Crystals with the hcp structure and their lattice parameter c, minimum optical phonon frequency and volume per atom

UPET calculations with PET-OMAD-S supplied the lattice parameter c, minimum optical phonon frequency and volume per atom of the 16 crystals with the hcp structure tabulated below.

```
crystal   c (Å)  min. optical phonon at Γ (cm⁻¹)  volume per atom (Å³)
Ru       4.2442                            207.0                13.310
Rh       4.3375                            158.5                13.475
Al       4.7134                            144.4                16.286
Ti       4.5847                            135.9                16.716
Sc       5.0767                            135.3                23.631
Ir       4.4173                            126.9                14.039
Li       4.9704                            126.2                20.254
Cu       4.1298                            105.2                11.334
Y        5.5825                             94.0                31.326
Hf       4.9872                             76.2                21.715
Ag       4.7196                             75.7                16.641
Cd       5.5423                             31.8                20.965
Ba       7.1126                             26.3                58.326
Rb       8.0743                             23.6                86.470
Cs       8.9179                             22.7               115.546
Nb       5.1820                            −58.4                18.052
```

In most cases, a crystal whose lattice parameter c is larger also has a larger volume per atom. Cd runs against this tendency: its lattice parameter c of 5.5423 Å is larger than that of Sc (5.0767 Å), yet its volume per atom, 20.965 Å³, is smaller than the 23.631 Å³ of Sc. Between Cu, at 11.334 Å³, and Cs, at 115.546 Å³, lie all other volumes per atom of the table. Imaginary phonon frequencies appear in the table with a negative sign. If one is present, the structure is not stable in the form shown.